Using CP2K 2026.2 and the PBEsol method, we computed the change in volume per atom and density of states near the Fermi level for 9 point defects in crystals that contain niobium, and the table gathers them in one place.

```
crystal     crystal structure                      defect  change in volume (%)  DOS within 0.4 eV of the Fermi level (states/eV per atom)
NbN                 NiAs type                      25% Ti                  -2.6                                                       0.30
Nb5C2N3                 P-6m2                      20% Ti                  -1.6                                                       0.49
Nb2AsC               P6_3/mmc                       25% N                  -0.4                                                       0.39
TaNb3As2P2               Pmm2                     12.5% S                  -0.2                                                       0.27
Nb3MoN4                 P-6m2                       25% C                   1.0                                                       0.33
TaNb2N3                P2_1/m                     8.33% F                   1.9                                                       0.41
TiNbO4                   Pmma  Zr-doped, cell of 24 atoms                   3.1                                                       0.58
NbCrN                  P4/nmm                      25% Bi                   8.2                                                       0.52
Sr2TiNbO6              P4/mmm                    16.7% As                  17.8                                                       0.09
```

Among these crystals, no consistent link between the density of states near the Fermi level and the change in volume per atom stands out.